Band gap, electron affinity and ionisation energy computed for films with (010) faces

Calculations with PBE+D3 in CP2K 2026.2 were carried out for 6 films with (010) faces, and the resulting band gap, electron affinity and ionisation energy are tabulated below. All structures had been relaxed with PBEsol before the values were calculated.

| crystal | crystal structure | film | band gap (eV) | electron affinity (eV) | ionisation energy (eV) |
|---|---|---|---|---|---|
| SiGeO4(010) | Pc | 5.1 Å | 4.241 | 4.064 | 8.306 |
| Ge7C(010) | Cm | 3.8 Å | 0.663 | 4.333 | 4.996 |
| KHS(010) | P2_1/m | 9.7 Å | 3.161 | 1.752 | 4.913 |
| ZnHg2Te2S(010) | Imm2 | 4.4 Å | 1.084 | 3.391 | 4.476 |
| SiGe2Sn(010) | Fmm2 | 14.8 Å, H-capped | 0.341 | 4.079 | 4.420 |
| BiF3(010) | Pnma | 3.6 Å | 4.238 | 4.256 | 8.494 |

A tendency is seen for the ionisation energy to be higher in crystals whose band gap is larger. An exception is SiGeO4(010): its band gap is larger than that of BiF3(010) (4.241 eV against 4.238 eV), yet its ionisation energy is lower (8.306 eV against 8.494 eV).